Gap between filled and empty levels, change in volume per atom and distance to the site's neighbours of point defects in crystals that contain fluorine

The 8 point defects in crystals that contain fluorine in the table are listed with their gap between filled and empty levels, change in volume per atom and distance to the site's neighbours. These were obtained from calculations with r2SCAN in the unnamed code.

```
crystal  crystal structure                      defect  gap between filled and empty levels (eV)  change in volume (%)  mean distance to neighbours (Å)
RbMgF3    cubic perovskite                      25% Sr                                      0.00                  3.57                            2.790
GaInF6                 R-3  Si-doped, cell of 32 atoms                                      0.00                 -0.98                            1.713
ZrZnF6               Fm-3m                     16.7% O                                      0.00                  1.47                            2.017
KMgF3     cubic perovskite  Cu-doped, cell of 40 atoms                                      0.00                  0.46                            2.013
ZnF2                rutile  Al-doped, cell of 48 atoms                                      0.00                  0.25                            1.831
MgF2                rutile   S-doped, cell of 24 atoms                                      1.53                  7.03                            2.357
NiSnF6                 R-3  Pt-doped, cell of 32 atoms                                      2.19                 -2.18                            1.956
HfNF          half-Heusler  Zr-doped, cell of 48 atoms                                      4.20                  0.14                            2.239
```

A larger distance to the site's neighbours generally goes with a larger change in volume per atom. Compare Zr-doped HfNF with Cu-doped KMgF3: the distance to the site's neighbours is 2.239 Å and 2.013 Å, so Zr-doped HfNF has the larger distance to the site's neighbours. The change in volume per atom of Zr-doped HfNF (0.14 %) is nevertheless smaller than that of Cu-doped KMgF3 (0.46 %). For the 3 crystals that contain magnesium, the distance to the site's neighbours averages 2.387 Å, compared with 1.951 Å for all others.